**Films with (010) faces that contain germanium: surface energy and mean nearest-neighbour distance**

This table holds surface energy and mean nearest-neighbour distance for 8 films with (010) faces that contain germanium, each obtained from CHGNet 0.3.0 calculations run in the chgnet package.

| crystal | crystal structure | film | surface energy (J/m²) | mean nearest-neighbour distance (Å) |
|---|---|---|---|---|
| HfGe2(010) | Cmcm | 14.7 Å | 0.6 | 2.71 |
| Ge2TeSe(010) | Cm | 4.0 Å | 0.1 | 2.67 |
| TiSiGe(010) | Fdd2 | 10.7 Å | 0.9 | 2.61 |
| PdGe(010) | Pnma | 5.4 Å | 0.6 | 2.52 |
| NiPtGe2(010) | Pmn2_1 | 5.6 Å | 1.0 | 2.40 |
| CoNiGe2(010) | Pmn2_1 | 10.5 Å | 1.3 | 2.35 |
| Si4GeC3(010) | Cm | 4.8 Å | 1.3 | 1.92 |
| Si2GeN4(010) | P2_1/m | 4.4 Å | 1.9 | 1.71 |

- Si2GeN4(010) has the highest surface energy in the table, 1.9 J/m², and Ge2TeSe(010) the lowest, 0.1 J/m².
- As a rule, the entries with higher surface energies show smaller mean nearest-neighbour distances.
- Compare HfGe2(010) with Ge2TeSe(010): surface energy 0.6 J/m² and 0.1 J/m², mean nearest-neighbour distance 2.71 Å and 2.67 Å. Here the higher surface energy comes with the larger mean nearest-neighbour distance.